# Debye temperature, Young's modulus, Poisson's ratio and maximum zone-centre phonon frequency without LO shift calculated for crystals that contain zirconium

Calculations with MACE-MPA-0 in MACE give the Debye temperature, Young's modulus, Poisson's ratio and maximum zone-centre phonon frequency without LO shift of the 11 crystals that contain zirconium listed in the table below.

```
crystal,elastic Debye temperature (K),Young's modulus (GPa),Poisson's ratio,"max. phonon at Γ, no LO shift (cm⁻¹)"
ZrVCN (P4/mmm),715.4,372.94,0.2664,533
ZrN (rock salt),607.5,326.03,0.2826,413
ZrHfTiN3 (P3m1),579.6,347.25,0.2774,509
K2ZrRuO6 (Fm-3m),566.4,190.69,0.2757,775
Zr2HfN3 (C2/m),544.1,335.75,0.2839,488
Zr2HfN3 (Pmmn),538.2,329.41,0.2887,478
Zr2Hf4NbN7 (C2/m),494.1,324.86,0.2973,508
Lu2Zr2O7 (Fd-3m),480.9,222.30,0.2768,762
BaZr2SnO6 (Cmcm),472.5,183.96,0.2647,736
ZrNbN (P3m1),392.7,165.53,0.3421,466
Zr2ZnNi2Ge (Amm2),372.4,158.74,0.2956,267
```

On the whole, the maximum zone-centre phonon frequency without LO shift is lower where the Poisson's ratio is higher. This is a tendency, not a strict law. One departure from the rule is found in Zr2Hf4NbN7, whose Poisson's ratio of 0.2973 is higher than the 0.2826 of ZrN, while its maximum zone-centre phonon frequency without LO shift of 508 cm⁻¹ is higher than the 413 cm⁻¹ of ZrN. Another departure concerns K2ZrRuO6 and BaZr2SnO6. Although K2ZrRuO6 has the higher Poisson's ratio of the two, 0.2757 as opposed to 0.2647, it shows the higher maximum zone-centre phonon frequency without LO shift: 775 cm⁻¹ against 736 cm⁻¹ for BaZr2SnO6. Taking the 3 crystals that contain oxygen on their own, we find a mean Poisson's ratio of 0.2724. For the remaining crystals the mean is 0.2918.